Point defects in crystals that contain zirconium: outward shift of the neighbours and maximum shift of a host atom

For 14 point defects in crystals that contain zirconium, the table lists outward shift of the neighbours and maximum shift of a host atom as calculated at the MACE-MPA-0 level in MACE 0.3.16.

```
crystal	crystal structure	defect	mean outward shift of neighbours (Å)	max. shift of a host atom (Å)
ScZr2CN2	P3m1	N vacancy (next to 6 Zr), cell of 23 atoms	0.05	0.049
ZrTa4C5	C2/m	C vacancy (next to 5 Ta and 1 Zr), cell of 29 atoms	0.06	0.080
Ce2ZrS6	P-3m1	Zr vacancy, cell of 35 atoms	0.25	0.906
Sr5ZrTi4O15	R-3m	Ti vacancy (site 2 of 2), cell of 24 atoms	0.10	0.237
ZrN	NiAs type	N vacancy, cell of 35 atoms	0.04	0.089
Zr3Hf3N4O6	Cm	Zr vacancy (site 3 of 3), cell of 31 atoms	0.17	0.309
Zr10Al6O	P-31m	Al-on-Zr antisite (site 3 of 3), cell of 34 atoms	-0.04	0.065
Zr2Hf3N5	R-3m	Hf vacancy (site 1 of 2), cell of 29 atoms	0.11	0.116
ZrWBi2O8	C2	Bi vacancy (site 2 of 2), cell of 23 atoms	0.23	0.666
ZrHfO4	P-4m2	O vacancy (next to 2 Zr), cell of 23 atoms	0.04	0.107
ZrZnNi4	F-43m	Ni-on-Zr antisite, cell of 24 atoms	-0.06	0.237
Zr2NiPdSn2	R3m	Sn-on-Ni antisite, cell of 24 atoms	0.20	0.246
ZrTiNbN3	Imm2	N vacancy (site 1 of 3), cell of 29 atoms	-0.01	0.138
ZrHf2TiO8	Pmm2	Hf vacancy (site 1 of 2), cell of 23 atoms	0.10	0.179
```

I find the largest value of maximum shift of a host atom for the Zr vacancy in Ce2ZrS6, 0.906 Å, and the smallest for the N vacancy in ScZr2CN2, 0.049 Å. I see a general tendency for outward shift of the neighbours and maximum shift of a host atom to increase together. The tendency does not hold for the C vacancy in ZrTa4C5 and the Ni-on-Zr antisite in ZrZnNi4. Although the C vacancy in ZrTa4C5 has the larger outward shift of the neighbours, 0.06 Å compared with -0.06 Å, its maximum shift of a host atom of 0.080 Å is smaller than the 0.237 Å of the Ni-on-Zr antisite in ZrZnNi4. The N vacancy in ScZr2CN2 and the N vacancy in ZrTiNbN3 likewise go against the tendency. Although the N vacancy in ScZr2CN2 has the larger outward shift of the neighbours of the two, at 0.05 Å versus -0.01 Å for the N vacancy in ZrTiNbN3, its maximum shift of a host atom of 0.049 Å is smaller than that of the N vacancy in ZrTiNbN3, which is 0.138 Å.